Results for crystals of space group Imm2 that contain arsenic: minimum direct gaps

Calculated values of minimum direct gaps follow for 8 crystals of space group Imm2 that contain arsenic. Method: TPSS. Program: VASP. Before these calculations, the structures were relaxed with PBEsol. Note on the mass column: it is taken from the formula and was not calculated.

| crystal | mean atomic mass (u) | minimum direct gap (eV) |
|---|---|---|
| Al2GaAsP2 | 43.4 | 1.6 |
| Al2BSbAs2 | 56.1 | 1.4 |
| Al3SbAsP | 51.4 | 1.3 |
| GaB2Sb2As | 68.3 | 1.2 |
| Al3SbAs2 | 58.8 | 1.1 |
| Al3BiAsP | 66.0 | 0.8 |
| Al2GaSb2As | 73.7 | 0.7 |
| GaIn2AsP2 | 72.7 | 0.7 |

In most cases, a higher mean atomic mass goes with a smaller minimum direct gap. Compare Al2BSbAs2 and Al3SbAsP. Mean atomic mass: 56.1 u and 51.4 u. Minimum direct gap: 1.4 eV and 1.3 eV. So Al2BSbAs2 has the higher mean atomic mass but the larger minimum direct gap.